Calculations with PW91 in SIESTA yield the lattice parameter c and mean nearest-neighbour distance of the 13 crystals of space group R-3c in the table.

```
crystal	c (Å)	mean nearest-neighbour distance (Å)
LaYO3	14.72	2.2720
LaLuO3	14.51	2.2407
Sr3LiSbO6	11.38	2.1947
Sr3LiTaO6	11.27	2.1696
LaScO3	13.94	2.1579
TaAgO3	13.83	2.0958
Ti2O3	14.01	2.0158
TaCuO3	14.15	2.0154
LiTaO3	13.71	1.9976
YAlO3	12.78	1.9786
AlInO3	13.01	1.9676
Ni3C	12.99	1.8871
CaCO3	17.29	1.5206
```

Of the crystals listed, CaCO3 has the largest lattice parameter c, at 17.29 Å, and Sr3LiTaO6 the smallest lattice parameter c, at 11.27 Å. In this table, the mean nearest-neighbour distance and the lattice parameter c show no clear connection. A mean lattice parameter c of 12.12 Å holds for the 3 crystals that contain lithium, and one of 14.12 Å for the others. Although the mean nearest-neighbour distance of Sr3LiTaO6 (2.1696 Å) is close to that of LaScO3 (2.1579 Å), their lattice parameter c differs clearly: 11.27 Å against 13.94 Å.